**Vanadium-doped crystals compared by distance to the site's neighbours and substitution energy**

The table lists 7 vanadium-doped crystals with their distance to the site's neighbours and substitution energy. All values come from LDA calculations run in Quantum ESPRESSO 7.5.

```
crystal,crystal structure,defect,mean distance to neighbours (Å),substitution energy (eV)
TiO2,Cmmm,"V-doped, +3% biaxial strain in the (110) plane, cell of 24 atoms",1.931,2.55
Cr2F5,C2/c,"V-doped, cell of 28 atoms",1.909,-1.04
HfTi3Si8,C222,"V-doped, cell of 24 atoms",2.634,0.42
TiNbPb2O6,P4/mmm,"V-doped, cell of 40 atoms",1.965,1.85
TiAl3Mo3,R3,"V-doped, cell of 35 atoms",2.690,0.10
Mo,bcc,"V-doped, cell of 32 atoms",2.673,-0.49
HfN,rock salt,"V-doped, cell of 32 atoms",2.209,1.87
```

Now compare the distance to the site's neighbours with the substitution energy. In this table there is no clear relation between them.

Each defect is neutral. The energy is for atoms swapped with the pure elements.